# Table of crystals of two elements with computed mean nearest-neighbour distances

For 13 crystals of two elements, we calculated mean nearest-neighbour distances with PBEsol as implemented in the unnamed code, and the results are collected below. The mean atomic mass column is not a result of the calculations but follows from the formula.

| crystal | structure | mean nearest-neighbour distance (Å) | mean atomic mass (u) |
|---|---|---|---|
| Si5Sn3 | Cm | 2.4649 | 62.1 |
| W5Mo4 | P-3m1 | 2.7125 | 144.8 |
| IrRu | P3m1 | 2.6408 | 146.6 |
| RuP2 | Pnnm | 2.2708 | 54.3 |
| Ta4W3 | R-3m | 2.7339 | 182.2 |
| RuO2 | Pa-3 | 1.9720 | 44.4 |
| V2Sn | I4/mmm | 2.6169 | 73.5 |
| CoMo | P4/mmm | 2.5999 | 77.4 |
| ZnS | NiAs type | 2.5202 | 48.7 |
| Ag3Pt | I4/mmm | 2.8249 | 129.7 |
| SrPd2 | cubic Laves | 2.9076 | 100.2 |
| WMo2 | Fmmm | 2.7114 | 125.2 |
| AlAu4 | R-3m | 2.7243 | 163.0 |

On the whole, the mean nearest-neighbour distance follows the mean atomic mass: a crystal with a higher mean atomic mass usually has a larger mean nearest-neighbour distance. The tendency does not hold for IrRu compared with SrPd2. Although the mean atomic mass of IrRu is higher, at 146.6 u against 100.2 u, its mean nearest-neighbour distance of 2.6408 Å is smaller than the 2.9076 Å of SrPd2. For the mean nearest-neighbour distance, the extremes are SrPd2 (2.9076 Å) and RuO2 (1.9720 Å).